Calculations with r2SCAN in VASP 6.6.1 provide the volume per atom, transverse speed of sound and Poisson's ratio of the 8 crystals of three elements gathered in the table below.

| crystal | volume per atom (Å³) | transverse speed of sound (km/s) | Poisson's ratio |
|---|---|---|---|
| In4SbP3 (Amm2) | 27.98 | 2.4 | 0.28 |
| PtSnO4 (P2/m) | 11.56 | 3.2 | 0.31 |
| Co3PdSi4 (R3) | 11.39 | 3.6 | 0.32 |
| Al4As3P (Pmm2) | 22.24 | 3.7 | 0.25 |
| MgHgTe2 (P-4m2) | 34.60 | 1.5 | 0.34 |
| V2CrFe (Heusler) | 11.76 | 4.0 | 0.30 |
| In4AsN3 (P-43m) | 18.41 | 2.5 | 0.33 |
| PdPt3Te8 (R-3) | 24.53 | 1.8 | 0.35 |

The transverse speed of sound broadly moves against the volume per atom, so that crystals whose volume per atom is larger tend to have a transverse speed of sound that is lower. The tendency does not hold everywhere. Compared with PtSnO4, Al4As3P has the larger volume per atom (22.24 Å³ against 11.56 Å³) but a transverse speed of sound that is higher, 3.7 km/s against 3.2 km/s.